Computed maximum atomic spin moment and density of states near the Fermi level of crystals that contain sulfur

We calculated maximum atomic spin moment and density of states near the Fermi level for 7 crystals that contain sulfur. The method was PBEsol and the program was Quantum ESPRESSO. The results are collected in the table below. These results rest on structures relaxed with PBE+D3(BJ), which is another method than the one used here.

```json
[
  {"crystal": "VWTeS3 (P3m1)", "max. spin moment of an atom (μB)": 0.47, "DOS within 0.2 eV of the Fermi level (states/eV per atom)": 0.5},
  {"crystal": "VS2 (P6_3/mmc)", "max. spin moment of an atom (μB)": 0.41, "DOS within 0.2 eV of the Fermi level (states/eV per atom)": 0.7},
  {"crystal": "VMoS4 (P-6m2)", "max. spin moment of an atom (μB)": 0.60, "DOS within 0.2 eV of the Fermi level (states/eV per atom)": 0.3},
  {"crystal": "TiWTeS3 (P3m1)", "max. spin moment of an atom (μB)": 0.00, "DOS within 0.2 eV of the Fermi level (states/eV per atom)": 0.3},
  {"crystal": "TaReSe2S2 (P3m1)", "max. spin moment of an atom (μB)": 0.01, "DOS within 0.2 eV of the Fermi level (states/eV per atom)": 0.8},
  {"crystal": "TaVSe2S2 (P3m1)", "max. spin moment of an atom (μB)": 0.67, "DOS within 0.2 eV of the Fermi level (states/eV per atom)": 0.6},
  {"crystal": "ReWTeS3 (P3m1)", "max. spin moment of an atom (μB)": 0.10, "DOS within 0.2 eV of the Fermi level (states/eV per atom)": 0.5}
]
```

Of all the crystals here, TaVSe2S2 has the largest maximum atomic spin moment, with 0.67 μB. The smallest maximum atomic spin moment is found for TiWTeS3, with 0.00 μB. We find no clear trend connecting density of states near the Fermi level and maximum atomic spin moment for these crystals. For the maximum atomic spin moment, a mean of 0.54 μB holds for the 4 crystals that contain vanadium, and a mean of 0.04 μB for the others.